**Calculated ionisation energy, minimum direct gap and electron affinity for films with (110) faces that contain fluorine**

Below are ionisation energy, minimum direct gap and electron affinity for 11 films with (110) faces that contain fluorine. The values come from HSE06 calculations run in VASP. These calculations used structures already relaxed with PBEsol.

```
crystal          crystal structure                     film  ionisation energy (eV)  minimum direct gap (eV)  electron affinity (eV)
PdF4(110)                   I4_1md                    9.3 Å                    10.3                    1.584                   8.764
Cs2PtBr4F2(110)                  –    8 Å, F at the surface                     6.8                    2.905                   3.904
K2AgF3(110)                      –  11 Å, Ag at the surface                     7.6                    4.428                   3.698
Mg3BrF5(110)                     –  10 Å, Br at the surface                     5.6                    2.368                   3.271
Mg3ClF5(110)                     –  10 Å, Cl at the surface                     7.4                    4.213                   3.159
MgF2(110)                        –   10 Å, F at the surface                    10.4                    8.039                   2.346
ZrNF(110)             half-Heusler                    7.3 Å                     6.0                    4.518                   1.520
K2NaF3(110)                      –  11 Å, Na at the surface                     7.8                    6.487                   1.316
SrF2(110)                 fluorite                   14.3 Å                     8.0                    7.124                   0.910
KF(110)                          –   11 Å, K at the surface                     7.1                    6.221                   0.887
CsF(110)                 rock salt                   17.1 Å                     6.6                    5.729                   0.828
```

As a rule, where the minimum direct gap is larger, the electron affinity is smaller. Against the trend, MgF2(110) has a larger minimum direct gap than CsF(110), 8.039 eV against 5.729 eV, and an electron affinity that is larger, 2.346 eV against 0.828 eV. PdF4(110) has the largest electron affinity in the table, 8.764 eV. CsF(110) has the smallest, 0.828 eV.